The table below lists the band gaps of 8 crystals of space group I-4, calculated with LDA in VASP 6.6.1. The geometries were not relaxed in these calculations but taken from an earlier relaxation with PBE. The mean atomic mass is derived from the formula alone and does not come from the calculations.

```
crystal,mean atomic mass (u),band gap (eV)
ZrHfTi2O8,41.12,3.0
HfTiGe2O8,41.63,2.5
HfGe2SnO8,47.54,2.0
AlGaIn2N4,47.80,0.9
KIn2AgS4,63.11,0.7
KIn2AgSe4,86.56,0.4
KIn2AgTe4,110.88,0.3
Hg2GeSe4,112.81,0.3
```

The band gap decreases monotonically in the series KIn2AgS4 0.7 eV, KIn2AgSe4 0.4 eV, KIn2AgTe4 0.3 eV, in which one element descends through its group. In most cases, a crystal with a larger band gap has a lower mean atomic mass. For the 3 entries that contain oxygen, the band gap averages 2.5 eV. The remaining entries average 0.5 eV. These results do not indicate whether every crystal listed can be prepared, and some are purely hypothetical.